# Crystals that contain nickel: degree of spin polarisation near the Fermi level, density of states near the Fermi level and maximum atomic spin moment

For 12 crystals that contain nickel, we calculate the degree of spin polarisation near the Fermi level, density of states near the Fermi level and maximum atomic spin moment with revPBE, running the calculations in SIESTA, and collect the results in the table below.

```json
[
  {"crystal": "MnNi3", "structure": "Cu3Au type", "degree of spin polarisation (%)": 9.7, "DOS within 0.2 eV of the Fermi level (states/eV per atom)": 0.89, "max. spin moment of an atom (μB)": 3.26},
  {"crystal": "FeNi", "structure": "P4/mmm", "degree of spin polarisation (%)": 51.2, "DOS within 0.2 eV of the Fermi level (states/eV per atom)": 0.66, "max. spin moment of an atom (μB)": 2.77},
  {"crystal": "NiPt", "structure": "R-3m", "degree of spin polarisation (%)": 71.4, "DOS within 0.2 eV of the Fermi level (states/eV per atom)": 1.53, "max. spin moment of an atom (μB)": 0.82},
  {"crystal": "Ni3Pt", "structure": "Cu3Au type", "degree of spin polarisation (%)": 75.9, "DOS within 0.2 eV of the Fermi level (states/eV per atom)": 1.63, "max. spin moment of an atom (μB)": 0.75},
  {"crystal": "FeNi", "structure": "CsCl type", "degree of spin polarisation (%)": 80.5, "DOS within 0.2 eV of the Fermi level (states/eV per atom)": 1.62, "max. spin moment of an atom (μB)": 2.94},
  {"crystal": "CoNi3PdPt3", "structure": "P-4m2", "degree of spin polarisation (%)": 63.2, "DOS within 0.2 eV of the Fermi level (states/eV per atom)": 1.22, "max. spin moment of an atom (μB)": 2.04},
  {"crystal": "Ni4HCl", "structure": "P2/m", "degree of spin polarisation (%)": 75.3, "DOS within 0.2 eV of the Fermi level (states/eV per atom)": 1.17, "max. spin moment of an atom (μB)": 0.57},
  {"crystal": "FeNi3", "structure": "Cu3Au type", "degree of spin polarisation (%)": 58.9, "DOS within 0.2 eV of the Fermi level (states/eV per atom)": 0.73, "max. spin moment of an atom (μB)": 2.92},
  {"crystal": "Mn4FeNiB4", "structure": "C2/m", "degree of spin polarisation (%)": 0.9, "DOS within 0.2 eV of the Fermi level (states/eV per atom)": 0.65, "max. spin moment of an atom (μB)": 2.22},
  {"crystal": "FeNi3", "structure": "C2/m", "degree of spin polarisation (%)": 74.2, "DOS within 0.2 eV of the Fermi level (states/eV per atom)": 1.24, "max. spin moment of an atom (μB)": 2.85},
  {"crystal": "FeNi", "structure": "R-3m", "degree of spin polarisation (%)": 67.0, "DOS within 0.2 eV of the Fermi level (states/eV per atom)": 0.97, "max. spin moment of an atom (μB)": 2.70},
  {"crystal": "Ni4N", "structure": "Pm-3m", "degree of spin polarisation (%)": 63.0, "DOS within 0.2 eV of the Fermi level (states/eV per atom)": 1.62, "max. spin moment of an atom (μB)": 0.73}
]
```

The highest density of states near the Fermi level belongs to Ni3Pt (1.63 states/eV per atom) and the lowest to Mn4FeNiB4 (0.65 states/eV per atom). Where the density of states near the Fermi level is higher, the degree of spin polarisation near the Fermi level tends to be higher too. With a density of states near the Fermi level of 1.62 states/eV per atom, Ni4N outranks Ni4HCl at 1.17 states/eV per atom. Its degree of spin polarisation near the Fermi level, however, comes out lower: 63.0 % for Ni4N against 75.3 % for Ni4HCl. The density of states near the Fermi level barely separates FeNi (P4/mmm) (0.66 states/eV per atom) from Mn4FeNiB4 (0.65 states/eV per atom). The degree of spin polarisation near the Fermi level does, with 51.2 % against 0.9 %.